**Crystals of four elements: Young's modulus, Poisson's ratio and elastic constant C11**

Here 11 crystals of four elements appear with their Young's modulus, Poisson's ratio and elastic constant C11, each computed with PET-OMat-S using UPET.

| crystal | structure | Young's modulus (GPa) | Poisson's ratio | C11 (GPa) |
|---|---|---|---|---|
| Fe7CoNi5Pt | P4mm | 221.1 | 0.2202 | 293 |
| VSnBC | P3m1 | 86.0 | 0.3399 | 304 |
| In4SbAsP2 | R3m | 63.2 | 0.2747 | 81 |
| Al3CoNiIr | P4mm | 239.6 | 0.2815 | 272 |
| Li2MnCoAs2 | P-4m2 | 86.4 | 0.2634 | 121 |
| Cs4MnNi3F12 | R-3m | 59.7 | 0.2919 | 77 |
| YAlInN3 | P3m1 | 209.6 | 0.2951 | 291 |
| Al2FeRuO6 | R3 | 229.9 | 0.2870 | 328 |
| In4SbAsP2 | P-4m2 | 63.2 | 0.2789 | 85 |
| Zr2Ti5C3N4 | R3m | 387.9 | 0.2401 | 451 |
| Mg3ZnC4N8 | R-3m | 79.3 | 0.3568 | 129 |

In most pairs of crystals, the one with the higher elastic constant C11 also has the higher Young's modulus. Compare VSnBC with Al3CoNiIr: VSnBC has the higher elastic constant C11 (304 GPa versus 272 GPa) but the lower Young's modulus (86.0 GPa versus 239.6 GPa). The elastic constant C11 peaks at 451 GPa for Zr2Ti5C3N4 and bottoms out at 77 GPa for Cs4MnNi3F12.